**Table of lattice parameter a and density for crystals of space group P6_422 that contain silicon**

For 6 crystals of space group P6_422 that contain silicon, the lattice parameter a and density were calculated with r2SCAN in GPAW and are given in the table. Mean atomic mass comes from the formula alone, not from the calculations.

\begin{tabular}{lrrr}
\hline
crystal & a (Å) & mean atomic mass (u) & density (g/cm³) \\
\hline
NbSi2 & 4.7984 & 49.7 & 5.66 \\
MoSi2 & 4.5918 & 50.7 & 6.30 \\
SiO2 & 5.0846 & 20.0 & 2.40 \\
VSi2 & 4.5477 & 35.7 & 4.70 \\
CrSi2 & 4.3741 & 36.1 & 5.14 \\
WSi2 & 4.5879 & 80.0 & 9.91 \\
\hline
\end{tabular}

No clear link between mean atomic mass and lattice parameter a appears here. Of all entries, SiO2 has the largest lattice parameter a, at 5.0846 Å, and CrSi2 the smallest, at 4.3741 Å. In the series CrSi2 4.3741 Å, MoSi2 4.5918 Å, WSi2 4.5879 Å, the lattice parameter a shows no steady trend down the group.